## Calculated volume per atom and formation energy of crystals that contain aluminium

The 11 crystals that contain aluminium in the table below were calculated with PET-MAD-S 1.6 in UPET 0.3.1, and for each we give the volume per atom and formation energy.

\begin{tabular}{lrrr}
\hline
crystal & structure & volume per atom (Å³) & formation energy (eV/atom) \\
\hline
Al3In2As4N & R3m & 22.28 & -0.3685 \\
Sc2AlGaN4 & I4/mmm & 10.18 & -1.4478 \\
YAlIn2N4 & I-42m & 14.70 & -0.8324 \\
Zn2Al3InSe8 & C2 & 24.93 & -0.9358 \\
Mg10Al3Sn & Cm & 21.60 & -0.0336 \\
Al2Ga4SbN5 & Pm & 13.26 & -0.4649 \\
AlBN2 & Pmn2\_1 & 8.00 & -1.1993 \\
Al3Ga3As2P4 & Cm & 21.19 & -0.5915 \\
Al2InN3 & Cm & 11.95 & -1.0924 \\
Al2Ga2AsN3 & Pm & 13.17 & -0.7115 \\
Al7BP8 & R3m & 19.45 & -0.5926 \\
\hline
\end{tabular}

As a rule, though not a strict one, the formation energy increases along with the volume per atom. Compare Zn2Al3InSe8 and Al2Ga4SbN5. Zn2Al3InSe8 has the larger volume per atom, 24.93 Å³ against 13.26 Å³, yet the formation energy of Zn2Al3InSe8, at −0.9358 eV/atom, is lower than the −0.4649 eV/atom of Al2Ga4SbN5.